### Band gap and effective hole mass for crystals of space group Imm2: calculated values

Below, the band gap and effective hole mass are listed for 17 crystals of space group Imm2. These values were obtained from calculations with mBJ in VASP 6.6.1. The crystal structures had been relaxed with PBEsol before these calculations were made. The mean atomic mass is not a result of the calculations but follows directly from the formula.

| crystal | mean atomic mass (u) | band gap (eV) | hole mass (mₑ) |
|---|---|---|---|
| Si3SnO8 | 27.6 | 4.85 | 1.61 |
| ZnBe6CdO8 | 22.5 | 4.55 | 1.77 |
| CaSi6N8 | 21.4 | 4.48 | 1.83 |
| ZrHfTi2O8 | 41.1 | 3.33 | 2.27 |
| HfTiPb2O6 | 73.7 | 3.09 | 0.60 |
| TiSnPb2O6 | 67.7 | 2.97 | 0.75 |
| CsK3Ag4O4 | 62.1 | 2.61 | 1.73 |
| Si2SnPbO8 | 42.5 | 2.47 | 1.84 |
| Al2GaAs3 | 58.1 | 2.18 | 0.27 |
| Mg2CdSnO4 | 43.0 | 1.98 | 0.53 |
| AlIn2AsP2 | 65.6 | 1.97 | 0.31 |
| Zn3Hg2SeS4 | 80.5 | 1.72 | 0.52 |
| Al5B2P7 | 26.7 | 1.64 | 0.40 |
| GaIn2AsP2 | 72.7 | 1.55 | 0.24 |
| CsInP2S6 | 50.2 | 1.52 | 0.95 |
| Al2GaSb3 | 81.5 | 1.36 | 0.19 |
| CdHg2S3 | 101.6 | 1.25 | 0.35 |

Where the effective hole mass is larger, the band gap is mostly larger too. An exception is seen with CsInP2S6 and Al2GaAs3: CsInP2S6 has the larger effective hole mass (0.95 mₑ against 0.27 mₑ), yet its band gap (1.52 eV) is smaller than that of Al2GaAs3 (2.18 eV). Another case of this kind is given by Si2SnPbO8 and Si3SnO8. The effective hole mass of Si2SnPbO8 is larger, at 1.84 mₑ against 1.61 mₑ, but the band gap of Si2SnPbO8 is smaller, with 2.47 eV compared with 4.85 eV for Si3SnO8. Of all crystals listed, ZrHfTi2O8 has the largest effective hole mass, at 2.27 mₑ, and Al2GaSb3 the smallest, at 0.19 mₑ. Although their effective hole masses are nearly the same, 1.83 mₑ for CaSi6N8 and 1.84 mₑ for Si2SnPbO8, the two differ clearly in band gap: 4.48 eV for CaSi6N8, 2.47 eV for Si2SnPbO8. For the 3 crystals that contain silicon, the mean effective hole mass is 1.76 mₑ. For the remaining ones, it is 0.78 mₑ.